Substitution energy, maximum gap near the Fermi level and change in volume per atom of point defects in crystals that contain gallium

This entry records substitution energy, maximum gap near the Fermi level and change in volume per atom for 7 point defects in crystals that contain gallium. None of the values are measured: each comes from an LDA calculation in the unnamed plane-wave code.

```
crystal    crystal structure                      defect  substitution energy (eV)  max. gap near the Fermi level (eV)  change in volume (%)
GaAlAs2                   Cm  Hg-doped, cell of 24 atoms                      1.47                                0.73                  1.60
Ga2InN3                 P3m1  Mg-doped, cell of 36 atoms                     -0.68                                0.73                 -1.31
InGaZnO4                 R3m  Ge-doped, cell of 28 atoms                      1.68                                1.13                  1.20
Al2GaP3                 P3m1  Zn-doped, cell of 24 atoms                      1.06                                1.23                 -0.32
AlGa3P4                P-43m  Si-doped, cell of 32 atoms                      1.28                                1.34                 -0.80
AlGaBi2O6                 R3  Ti-doped, cell of 40 atoms                     -2.53                                2.68                 -1.58
Al3GaO6                   R3  Si-doped, cell of 40 atoms                      1.55                                4.93                  0.43
```

The highest substitution energy in the table belongs to Ge-doped InGaZnO4 (1.68 eV), and the lowest to Ti-doped AlGaBi2O6 (-2.53 eV). Taken across the table, the crystals with the larger change in volume per atom mostly show the higher substitution energy too. Hg-doped GaAlAs2 goes against this: its change in volume per atom is larger than that of Ge-doped InGaZnO4 (1.60 % against 1.20 %), yet its substitution energy is lower (1.47 eV against 1.68 eV). All defects are taken as neutral. Defect energies refer to exchange of atoms with the pure elements.